The following data cover 12 crystals that contain silicon. For each crystal they give the density and volume per atom, calculated with PBE in VASP.

| crystal | structure | density (g/cm³) | volume per atom (Å³) |
|---|---|---|---|
| AlSi2N | P3m1 | 2.61 | 15.4 |
| Si2C | I-4m2 | 2.76 | 13.7 |
| Ga2SiS | P2/m | 3.04 | 27.2 |
| SrSi | Cmcm | 3.47 | 27.7 |
| SiGe2 | Pn-3m | 3.72 | 25.8 |
| Si3Ge | Im-3m | 3.82 | 17.0 |
| Si4Ge | I4/mmm | 3.94 | 15.6 |
| Nd3Si2I | P-62m | 4.30 | 39.7 |
| Ti3NiSi4 | Pmm2 | 4.56 | 14.3 |
| ZrSi2O6 | I4/mmm | 4.90 | 9.2 |
| Si2Sb5Se | P3m1 | 4.98 | 31.0 |
| RuSi3 | Cu3Au type | 5.70 | 13.5 |

No systematic trend links the volume per atom to the density in this set. Density is the mean atomic mass divided by the volume per atom. With mass in u and volume in Å³, multiplying by 1.6605 gives g/cm³. At 5.70 g/cm³, the density of RuSi3 is the highest in the set. At 2.61 g/cm³, that of AlSi2N is the lowest.